Computed band gaps for a set of crystals of space group P3m1 that contain arsenic

For 14 crystals of space group P3m1 that contain arsenic, the band gaps listed here were obtained from calculations with LAK, carried out in VASP. The crystal structures had previously been relaxed with PBEsol, and these calculations were made on the relaxed structures. It should be understood that the mean atomic mass follows from the formula and is not a calculated result.

| crystal | mean atomic mass (u) | band gap (eV) |
|---|---|---|
| Al2In4Sb3As3 | 92 | 0.23 |
| AlIn2SbAs2 | 88 | 0.21 |
| AlGaSbAs | 73 | 0.93 |
| Ga3SbAs2 | 80 | 0.24 |
| B3BiSbAs | 73 | 0.83 |
| InBAs2 | 69 | 0.00 |
| Cd4As2S | 90 | 0.00 |
| In3AsN2 | 75 | 0.00 |
| In3AsP2 | 80 | 1.17 |
| GaIn2As3 | 87 | 0.43 |
| Ga2InBiAs2 | 102 | 0.00 |
| GaInAs2 | 84 | 0.46 |
| AlGa2AsP2 | 51 | 1.95 |
| B2AsN | 28 | 0.00 |

No clear relation between the band gap and the mean atomic mass can be discerned in this table. These calculations leave open whether every crystal listed can be synthesised. Several of them exist only on paper.